### Computed maximum atomic spin moments: crystals that contain titanium

The table lists the maximum atomic spin moments of 11 crystals that contain titanium, as calculated with vdW-DF-C09 in SIESTA 5.4.2. The mean atomic mass is not a calculated result but follows from the formula.

```
crystal     structure  mean atomic mass (u)  max. spin moment of an atom (μB)
TiAlAg6          Pmm2                  90.3                              0.37
Ti2FeTe3Se         Cm                  87.6                              2.59
TiMnRh2       Heusler                  77.2                              3.63
Ti3Fe3Sn2       P-6m2                  68.6                              2.02
TiFeBi2O6         R-3                  61.8                              3.56
Ti2ReWS8        P-6m2                  60.2                              0.32
TiCo        CsCl type                  53.4                              0.07
SrTiO2            R3m                  41.9                              0.45
TiCl3           P-31m                  38.6                              0.91
Ti3CrN4         Pm-3m                  31.5                              2.09
TiNbV2O8         C2/m                  30.9                              1.25
```

The largest maximum atomic spin moment in the table is found for TiMnRh2 (3.63 μB), the smallest for TiCo (0.07 μB). No clear relation between maximum atomic spin moment and mean atomic mass is seen in this table. Calculations like these leave open whether all listed crystals can be made, since some of them exist only on paper.